## Table of distance to the site's neighbours, density of states near the Fermi level and change in volume per atom for point defects in crystals that contain niobium

The table below lists the distance to the site's neighbours, density of states near the Fermi level and change in volume per atom of 11 point defects in crystals that contain niobium, as calculated with HSE06 in the unnamed code.

```
crystal   crystal structure                      defect  mean distance to neighbours (Å)  DOS within 0.4 eV of the Fermi level (states/eV per atom)  change in volume (%)
Nb3In                 Pm-3n  Al-doped, cell of 32 atoms                            2.870                                                       1.03                  −0.8
NbRu3            Cu3Au type  Ta-doped, cell of 32 atoms                            2.721                                                       0.84                   0.1
Nb3Ir                 Pm-3n                      25% Pt                            2.888                                                       0.59                   0.4
Nb3Au2               I4/mmm  Ag-doped, cell of 25 atoms                            3.031                                                       0.50                   0.0
NbS               NiAs type  Sb-doped, cell of 48 atoms                            2.632                                                       0.49                   1.8
Nb3Ru                P4/mmm  Ti-doped, cell of 32 atoms                            2.779                                                       0.48                  −0.3
Nb5Ge3B            P6_3/mcm                    8.33% Sb                            2.948                                                       0.39                   1.2
NbC               rock salt   S-doped, cell of 54 atoms                            2.444                                                       0.30                   1.7
NbB2                 P6/mmm                    2.78% Al                            1.989                                                       0.29                   2.1
Nb2Si3C5               P3m1   B-doped, cell of 40 atoms                            2.076                                                       0.25                   0.6
NbB                    Cmcm  Al-doped, cell of 28 atoms                            2.098                                                       0.20                   3.2
```

When the crystals are compared in pairs, the one with the higher density of states near the Fermi level usually also has the larger distance to the site's neighbours. This does not hold for Ta-doped NbRu3 compared with Nb5Ge3B with 8.33% Sb. With a higher density of states near the Fermi level, 0.84 states/eV per atom versus 0.39 states/eV per atom, Ta-doped NbRu3 nonetheless has a smaller distance to the site's neighbours, 2.721 Å versus 2.948 Å. Separating the 3 crystals that contain boron from the others gives mean distances to the site's neighbours of 2.345 Å and 2.680 Å, respectively.